I calculated the volume per atom and density of 14 crystals of space group P-6m2 with PBE+D3(BJ), using Quantum ESPRESSO, and the values are collected below. Unlike the other columns, the mean atomic mass follows directly from the formula. I cannot tell from calculations of this kind whether all of these crystals can be made, and some exist only on paper.

```
crystal,mean atomic mass (u),volume per atom (Å³),density (g/cm³)
Ba3BiP,130.4,48.11,4.500
InTe,121.2,34.99,5.753
GaTlTeSe,120.2,29.81,6.693
LaIBr,115.2,35.89,5.332
Sr3BiP,100.6,41.77,3.998
Ca3BiP,72.0,35.26,3.393
Cu2AsCl,59.4,19.45,5.068
GaBSbN,54.1,18.20,4.935
InBAsN,53.6,18.16,4.904
K2Be2SbAs,48.8,24.37,3.326
Ga6PN5,43.3,16.81,4.276
InBPN,42.7,17.13,4.134
AlP5N6,22.2,12.74,2.887
AlB2N3,15.1,10.68,2.347
```

The density ranges from 2.347 g/cm³ for AlB2N3 to 6.693 g/cm³ for GaTlTeSe. In general, where the mean atomic mass is higher, the density tends to be higher too.

One exception is Sr3BiP: its mean atomic mass is higher than that of InBAsN (100.6 u against 53.6 u), yet its density is lower (3.998 g/cm³ against 4.904 g/cm³). I find Sr3BiP less dense than InBAsN, although its atoms are heavier. The explanation is the volume per atom, which is 41.77 Å³ for Sr3BiP and 18.16 Å³ for InBAsN. Ba3BiP and LaIBr are a further exception: Ba3BiP has the higher mean atomic mass (130.4 u against 115.2 u), yet its density is lower than that of LaIBr (4.500 g/cm³ against 5.332 g/cm³). More room per atom explains why Ba3BiP is less dense than LaIBr. Its volume per atom of 48.11 Å³, against 35.89 Å³, more than makes up for its heavier atoms. The 3 crystals that contain gallium have a mean density of 5.301 g/cm³, the others one of 4.149 g/cm³.